The following table holds the shear modulus and elastic constant C12 of 6 crystals of space group I-43d. Each value was obtained from a PET-MAD-S 1.6 calculation in UPET.

```
crystal    shear modulus (GPa)  C12 (GPa)
Si3Sb4                    14.7      33.91
La3Pt3Sb4                 31.1      49.67
La3Pt3As4                 38.4      66.04
Hf3N4                     39.2     127.56
Ge3N4                    110.3     164.22
Si3N4                    154.5     197.89
```

Sorted by shear modulus, the crystals stand in exactly the same order as sorted by elastic constant C12. The 3 crystals that contain nitrogen have a mean elastic constant C12 of 163.22 GPa. The others average 49.87 GPa. The elastic constant C12 is highest for Si3N4 (197.89 GPa). It is lowest for Si3Sb4 (33.91 GPa).